Using GPAW and WC, we calculated the density, mean nearest-neighbour distance and lattice parameter c for 7 crystals of the WC type, and the table shows the results.

```
crystal  density (g/cm³)  mean nearest-neighbour distance (Å)   c (Å)
AgPt              15.936                               2.7675  4.7591
TaN               15.141                               2.2202  2.8764
TaAs              12.370                               2.6107  3.4632
TaP               11.273                               2.5249  3.3206
NbN                8.348                               2.2146  2.8542
NbC                7.679                               2.2578  2.8588
BP                 3.375                               2.1776  2.6519
```

Of all the crystals here, AgPt has the largest mean nearest-neighbour distance (2.7675 Å) and BP the smallest (2.1776 Å). Crystals with a larger lattice parameter c tend to have a larger mean nearest-neighbour distance as well, though not in every case. The trend does not hold for TaN and NbC. With 2.8764 Å against 2.8588 Å, TaN is the one whose lattice parameter c is larger, but its mean nearest-neighbour distance is smaller (2.2202 Å against 2.2578 Å). The series TaN 2.2202 Å, TaP 2.5249 Å, TaAs 2.6107 Å changes just one element, moving down a group, and the mean nearest-neighbour distance increases at every step.